Here are the calculated bulk modulus, volume per atom, formation energy and shear modulus of 19 crystals that contain lithium. Method: PET-OMAD-S, run in UPET.

| crystal | structure | bulk modulus (GPa) | volume per atom (Å³) | formation energy (eV/atom) | shear modulus (GPa) |
|---|---|---|---|---|---|
| Li6MgCl8 | Fm-3m | 29.31 | 17.56 | -1.8852 | 18.5 |
| KLiHgTe2 | I-4m2 | 20.21 | 29.86 | -0.7324 | 7.0 |
| SrLi3GaTe4 | P-43m | 30.88 | 30.79 | -0.7108 | 6.1 |
| Li4Mg4BiAs3 | P-43m | 43.40 | 20.88 | -0.6437 | 29.5 |
| K2LiSb | Cmcm | 14.87 | 34.40 | -0.4840 | 8.3 |
| LiAgPtSn | F-43m | 106.83 | 16.34 | -0.4302 | 17.9 |
| Li2CdPt | F-43m | 73.96 | 15.58 | -0.4215 | 12.4 |
| LiAgS2 | Pnnm | 40.12 | 17.54 | -0.4124 | 16.3 |
| Li2GaIr | F-43m | 101.50 | 12.94 | -0.3895 | 39.3 |
| Li7Pb2 | Cmmm | 24.10 | 18.08 | -0.3484 | 18.2 |
| KLiAg6Se4 | Cm | 27.42 | 22.54 | -0.3318 | 9.2 |
| Li4Zn4PN3 | P-43m | 100.77 | 10.92 | -0.3119 | 68.4 |
| LiMgAgSn | F-43m | 55.79 | 18.28 | -0.2921 | 13.4 |
| Li2AlAg | F-43m | 52.52 | 15.13 | -0.2431 | 26.6 |
| Li2RuSb2 | Cmcm | 44.16 | 20.80 | -0.1745 | 11.9 |
| LiZn2 | P6/mmm | 60.46 | 14.27 | -0.1662 | 30.9 |
| Li3MgAl4 | P-4m2 | 46.09 | 16.69 | -0.0758 | 17.9 |
| Li4Al3GaC4 | P-43m | 131.87 | 9.85 | -0.0703 | 124.4 |
| Li3Cu3AsN | Pmmm | 43.88 | 19.56 | 0.1017 | 15.2 |

The bulk modulus is highest for Li4Al3GaC4, with 131.87 GPa, and lowest for K2LiSb, with 14.87 GPa. A higher bulk modulus tends to go with a smaller volume per atom. Li4Mg4BiAs3 and Li7Pb2 break the trend. With 43.40 GPa, the bulk modulus of Li4Mg4BiAs3 is higher than the 24.10 GPa of Li7Pb2. The volume per atom of Li4Mg4BiAs3 is larger, though: 20.88 Å³ against 18.08 Å³.